Ionisation energy, minimum direct gap and electron affinity for a set of films that contain aluminium

This table gives calculated values of the ionisation energy, minimum direct gap and electron affinity for 9 films that contain aluminium. The calculations used PBE+D3(BJ) as implemented in CP2K. All structures used here had previously been relaxed with LDA.

| crystal | crystal structure | film | ionisation energy (eV) | minimum direct gap (eV) | electron affinity (eV) |
|---|---|---|---|---|---|
| LuAl3O6(0001) | – | 9 Å, Lu at the surface | 1.795 | 1.22 | 0.6 |
| Al2O3(0001) | – | 9 Å, Al at the surface | 6.354 | 4.98 | 1.4 |
| Al3GaO6(0001) | – | 9 Å, Ga at the surface | 6.225 | 4.03 | 2.2 |
| Al3InO6(0001) | – | 9 Å, In at the surface | 4.322 | 1.99 | 2.3 |
| AlN(110) | zinc blende | 9.2 Å | 5.558 | 3.08 | 2.8 |
| La2AlGaO6(11-20) | R-3 | 10.8 Å | 6.245 | 3.44 | 2.8 |
| Al4C3(11-20) | R-3m | 8.3 Å | 4.633 | 1.18 | 3.7 |
| GaAlAs2(010) | Cm | 6.0 Å | 5.239 | 0.98 | 4.3 |
| Al3GaSbAs3(010) | Cm | 10.2 Å | 5.086 | 0.94 | 4.5 |

The largest electron affinity in the table belongs to Al3GaSbAs3(010) (4.5 eV), the smallest to LuAl3O6(0001) (0.6 eV). There is a tendency for the minimum direct gap to be smaller where the electron affinity is larger. The trend does not hold everywhere. Compared with LuAl3O6(0001), La2AlGaO6(11-20) has a larger electron affinity (2.8 eV against 0.6 eV), but its minimum direct gap is larger (3.44 eV against 1.22 eV).